## Density and mean nearest-neighbour distance for crystals of two elements

Calculated values of density and mean nearest-neighbour distance follow for 10 crystals of two elements. Method: SevenNet-l3i5. Program: SevenNet. Unlike the other columns, mean atomic mass follows from the formula alone.

| crystal | density (g/cm³) | mean nearest-neighbour distance (Å) | mean atomic mass (u) |
|---|---|---|---|
| LiBi (CsCl type) | 7.660 | 3.121 | 107.96 |
| ZnAl3 (Cu3Au type) | 3.745 | 2.841 | 36.58 |
| AuW (CsCl type) | 18.579 | 2.807 | 190.41 |
| FePd3 (Cu3Au type) | 10.517 | 2.756 | 93.78 |
| TaMo5 (P2/m) | 11.277 | 2.690 | 110.12 |
| Cu4Pt (Immm) | 11.838 | 2.540 | 89.85 |
| Ni7Au (P4/mmm) | 10.752 | 2.489 | 75.98 |
| AlCo (CsCl type) | 6.134 | 2.472 | 42.96 |
| CoSi (P2_13) | 6.643 | 2.320 | 43.51 |
| V8N (P4_2/mnm) | 6.191 | 2.208 | 46.84 |

The tendency is for the mean atomic mass to be higher in crystals whose density is higher. One exception: Cu4Pt has a higher density than LiBi, 11.838 g/cm³ against 7.660 g/cm³, but a lower mean atomic mass, 89.85 u against 107.96 u. Why is LiBi less dense than Cu4Pt when its atoms are heavier? They take up more room, at 23.40 Å³ per atom against 12.60 Å³. Density is mean atomic mass over volume per atom, and here the volume wins. At the top of the range in density stands AuW, with 18.579 g/cm³. At the bottom stands ZnAl3, with 3.745 g/cm³.